Calculated elastic constant C13 and elastic constant C11 for crystals of space group R-3m

Below are calculated values of the elastic constant C13 and elastic constant C11 for 11 crystals of space group R-3m, obtained with PET-OMat-S in UPET 0.3.1.

| crystal | C13 (GPa) | C11 (GPa) |
|---|---|---|
| Al2Ni5Pt | 119 | 292.11 |
| Co4PdPt | 83 | 289.59 |
| ZrTa2Nb2N5 | 253 | 393.28 |
| Y4MgScRh2 | 52 | 87.91 |
| Cs4MnNi3F12 | 29 | 76.89 |
| YSc4N5 | 83 | 372.89 |
| GaIn4Sb4As | 44 | 68.26 |
| Cu5Ru | 42 | 271.44 |
| TiTa2C2 | 144 | 436.10 |
| Ni4CuAuSn2 | 100 | 228.13 |
| Ge2Pb3Te5 | 35 | 73.81 |

The elastic constant C13 is highest for ZrTa2Nb2N5 (253 GPa) and lowest for Cs4MnNi3F12 (29 GPa). The elastic constant C11 tends to follow the elastic constant C13, being higher for most crystals whose elastic constant C13 is higher. Y4MgScRh2 and Cu5Ru run against this tendency. Although the elastic constant C13 of Y4MgScRh2 is higher, 52 GPa as against 42 GPa, its elastic constant C11 (87.91 GPa) is lower than that of Cu5Ru (271.44 GPa).